Calculated values (r2SCAN, the unnamed code) of the effective electron mass, elastic constant C12 and Young's modulus for 10 crystals of space group R-3m follow.

| crystal | electron mass (mₑ) | C12 (GPa) | Young's modulus (GPa) |
|---|---|---|---|
| LaY4N5 | 0.214 | 84 | 271.77 |
| RbKSn2O3 | 0.308 | 25 | 56.89 |
| Sc3AlN4 | 0.310 | 126 | 385.12 |
| CuBiO2 | 0.410 | 72 | 57.80 |
| Y2ScInN4 | 0.427 | 107 | 276.56 |
| Li2HCl | 0.480 | 26 | 45.88 |
| GaCuO2 | 0.488 | 92 | 177.23 |
| AlGaCu2O4 | 0.569 | 88 | 200.81 |
| ScAgO2 | 0.596 | 69 | 108.47 |
| CuScO2 | 0.690 | 72 | 133.40 |

In this table, effective electron mass and Young's modulus show no clear relation. Of all entries, CuScO2 has the largest effective electron mass, at 0.690 mₑ, and LaY4N5 the smallest, at 0.214 mₑ.